### Calculated minimum direct gap, density and mean nearest-neighbour distance for crystals that contain tin

For 9 crystals that contain tin, the minimum direct gap, density and mean nearest-neighbour distance given here come from revPBE calculations run in Quantum ESPRESSO. The mean atomic mass is not a calculated result but follows from the formula. With revPBE, calculated volumes tend to be slightly too large. The densities are correspondingly slightly too low.

| crystal | minimum direct gap (eV) | mean atomic mass (u) | density (g/cm³) | mean nearest-neighbour distance (Å) |
|---|---|---|---|---|
| FeSn2H6 (Fm-3m) | 0.18 | 33.3 | 5.140 | 1.84 |
| TaAlSn2O6 (P4/mmm) | 1.35 | 54.1 | 7.217 | 2.09 |
| SnO2 (rutile) | 0.64 | 50.2 | 6.532 | 2.10 |
| SnC (zinc blende) | 0.64 | 65.4 | 6.531 | 2.21 |
| CaSnO3 (cubic perovskite) | 2.10 | 41.4 | 5.042 | 2.21 |
| SnPbO3 (cubic perovskite) | 1.90 | 74.8 | 8.710 | 2.24 |
| HfPdSn (half-Heusler) | 1.31 | 134.5 | 10.197 | 2.77 |
| ZrPdSn (half-Heusler) | 1.03 | 105.5 | 7.941 | 2.78 |
| ScSnSe2I (I-4m2) | 0.81 | 89.7 | 4.218 | 2.81 |

- ScSnSe2I has the largest mean nearest-neighbour distance in the table (2.81 Å), and FeSn2H6 has the smallest mean nearest-neighbour distance (1.84 Å).
- In general, the mean atomic mass is higher where the mean nearest-neighbour distance is larger.
- Compare CaSnO3 with TaAlSn2O6: the mean nearest-neighbour distance is 2.21 Å against 2.09 Å, while the mean atomic mass is 41.4 u against 54.1 u, so the mean atomic mass of CaSnO3 is lower despite its larger mean nearest-neighbour distance.
- ScSnSe2I is also an exception: its mean nearest-neighbour distance of 2.81 Å is larger than the 2.77 Å of HfPdSn, yet its mean atomic mass of 89.7 u is lower than that of HfPdSn (134.5 u).